### Volume per atom and elastic constant C12 of crystals that contain nitrogen from calculation

Using UPET, we computed the volume per atom and elastic constant C12 of 12 crystals that contain nitrogen at the PET-OMat-S level. The results are listed in the table.

\begin{tabular}{lrr}
\hline
crystal & volume per atom (Å³) & C12 (GPa) \\
\hline
ScIn4SbAs5N (P3m1) & 28.10 & 49 \\
In4As2PN (P-42m) & 24.93 & 48 \\
Ga2In2AsN3 (R3m) & 16.65 & 70 \\
Zr3CN (R3m) & 15.16 & 87 \\
TbN (rock salt) & 15.10 & 76 \\
Y3Sc3InN7 (R3m) & 13.09 & 94 \\
Zr3Ge3N8 (R-3m) & 12.20 & 145 \\
Ti8Al2C3N3 (P3m1) & 11.78 & 93 \\
HfWN2 (P-3m1) & 11.00 & 166 \\
W3MoN4 (P-6m2) & 10.31 & 209 \\
HfTi4V2N7 (R3m) & 9.69 & 153 \\
Ti6VC2N5 (R3m) & 9.66 & 154 \\
\hline
\end{tabular}

The volume per atom and the elastic constant C12 are inversely correlated: where the volume per atom is larger, the elastic constant C12 is usually lower. This trend is not without exceptions. HfWN2 has a larger volume per atom than HfTi4V2N7 (11.00 Å³ against 9.69 Å³), yet its elastic constant C12 is higher (166 GPa against 153 GPa). Separating the 3 crystals that contain arsenic from the rest gives mean values of the elastic constant C12 of 56 GPa and 131 GPa, respectively.